# Minimum direct gaps of crystals of space group R-3m

Below are 10 crystals of space group R-3m. Their minimum direct gaps come from calculations with r2SCAN in the unnamed plane-wave code. The relaxation of the structures was done beforehand, with PBEsol. We did not calculate the mean atomic mass. It comes directly from the formula of each crystal.

| crystal | mean atomic mass (u) | minimum direct gap (eV) |
|---|---|---|
| SnPbTe2 | 145.28 | 0.5 |
| SnPb4Se5 | 134.24 | 0.3 |
| Pb2SeS | 131.36 | 0.5 |
| CuAgI2 | 106.30 | 0.3 |
| CuAgBr2 | 82.81 | 0.7 |
| CuAgCl2 | 60.58 | 0.7 |
| Zr2Hf2SnO10 | 54.54 | 3.8 |
| Zr2Hf2GeO10 | 51.47 | 3.0 |
| Sc3InN4 | 38.21 | 2.1 |
| Zr4SiO10 | 36.86 | 3.0 |

Crystals with a higher mean atomic mass mostly have a smaller minimum direct gap. This is a trend, not a strict rule. An exception is SnPbTe2. Its mean atomic mass is higher than that of CuAgI2, at 145.28 u against 106.30 u. Its minimum direct gap is larger, though, at 0.5 eV against 0.3 eV. We split the table into two groups. The 3 crystals that contain zirconium have a mean minimum direct gap of 3.3 eV. The others average 0.7 eV.